### Films with (11-20) faces: band gap, electron affinity and mean nearest-neighbour distance

The following table reports calculated band gap, electron affinity and mean nearest-neighbour distance for 13 films with (11-20) faces. The calculations were made with PBE, and the unnamed code was used throughout.

| crystal | crystal structure | film | band gap (eV) | electron affinity (eV) | mean nearest-neighbour distance (Å) |
|---|---|---|---|---|---|
| BP(11-20) | R-3m | 8.1 Å | 0.3 | 5.04 | 1.82 |
| ZnHgO2(11-20) | P3m1 | 6.8 Å | 1.2 | 4.99 | 1.95 |
| MgZn3O4(11-20) | R-3m | 7.6 Å | 0.2 | 4.67 | 2.05 |
| ZnBe3Te2S2(11-20) | R3m | 5.8 Å | 1.6 | 4.06 | 2.21 |
| CuInS2(11-20) | P6_3/mmc | 3.9 Å | 1.8 | 3.97 | 2.26 |
| GaP(11-20) | wurtzite | 11.6 Å | 1.5 | 3.89 | 2.35 |
| Ga5As2P3(11-20) | R3m | 7.9 Å | 1.2 | 4.00 | 2.38 |
| Zn3CdSe2S2(11-20) | P3m1 | 6.0 Å | 2.1 | 3.86 | 2.38 |
| BaSrO2(11-20) | R-3m | 7.6 Å | 1.7 | 1.22 | 2.40 |
| Al3As2P(11-20) | P3m1 | 10.0 Å | 0.9 | 4.55 | 2.41 |
| Mg3HgSeS3(11-20) | P3m1 | 10.3 Å | 1.8 | 4.04 | 2.45 |
| CdTe(11-20) | wurtzite | 9.3 Å | 1.6 | 3.85 | 2.81 |
| Bi(11-20) | R-3m | 6.9 Å | 0.2 | 4.26 | 2.95 |

The electron affinity generally decreases as the band gap increases. Where the band gap is larger, the electron affinity is for the most part smaller. The tendency does not hold for ZnHgO2(11-20) and Bi(11-20). With a band gap of 1.2 eV, ZnHgO2(11-20) lies above Bi(11-20) at 0.2 eV, yet the electron affinity of ZnHgO2(11-20) is larger, with 4.99 eV against 4.26 eV. The mean band gap is 1.8 eV for the 4 crystals that contain sulfur, as against 1.0 eV for the rest of the table.